For 14 crystals that contain aluminium, I calculated volume per atom, Poisson's ratio, transverse speed of sound and bulk modulus with PBE in the unnamed code, and the table collects them.

| crystal | volume per atom (Å³) | Poisson's ratio | transverse speed of sound (km/s) | bulk modulus (GPa) |
|---|---|---|---|---|
| AlInBiAs (Pm) | 31.12 | 0.2839 | 2.0 | 42.96 |
| Al5GaSb6 (P31m) | 30.10 | 0.2548 | 2.6 | 48.62 |
| La2ScAlO6 (R3) | 13.65 | 0.3258 | 3.0 | 122.20 |
| Al3SbAs2 (Pm) | 25.57 | 0.2528 | 3.0 | 59.84 |
| AlIn3N4 (Pm) | 14.55 | 0.2968 | 3.2 | 136.12 |
| AlIn2N3 (P3m1) | 14.19 | 0.3033 | 3.3 | 139.57 |
| ScAlGa2In2N6 (Cm) | 13.38 | 0.3053 | 3.5 | 148.71 |
| Al3GaIn4O12 (R3) | 10.78 | 0.2781 | 3.7 | 165.89 |
| Al3GaCo4 (Im-3m) | 11.68 | 0.2627 | 3.8 | 179.83 |
| Al3GaIn2N6 (P1) | 12.38 | 0.2651 | 4.2 | 164.74 |
| LaAlO3 (cubic perovskite) | 11.08 | 0.2262 | 4.5 | 191.87 |
| Al8Fe4Co3Ni (Pm-3m) | 11.72 | 0.2221 | 4.5 | 177.87 |
| Al2O3 (Fdd2) | 8.61 | 0.2506 | 5.4 | 191.82 |
| YAl3N4 (Cmmm) | 10.15 | 0.2322 | 5.4 | 208.91 |

There is a tendency for bulk modulus and volume per atom to move in opposite directions: where the bulk modulus is higher, the volume per atom is usually smaller. Compare Al3GaCo4 with Al3GaIn4O12: Al3GaCo4 has the higher bulk modulus, 179.83 GPa against 165.89 GPa, while its volume per atom of 11.68 Å³ is larger than the 10.78 Å³ of Al3GaIn4O12. For Al2O3 the volume per atom is 8.61 Å³, the smallest in the set, whereas AlInBiAs reaches 31.12 Å³, the largest. PBE usually gives volumes slightly larger than measured, so the densities come out slightly too low.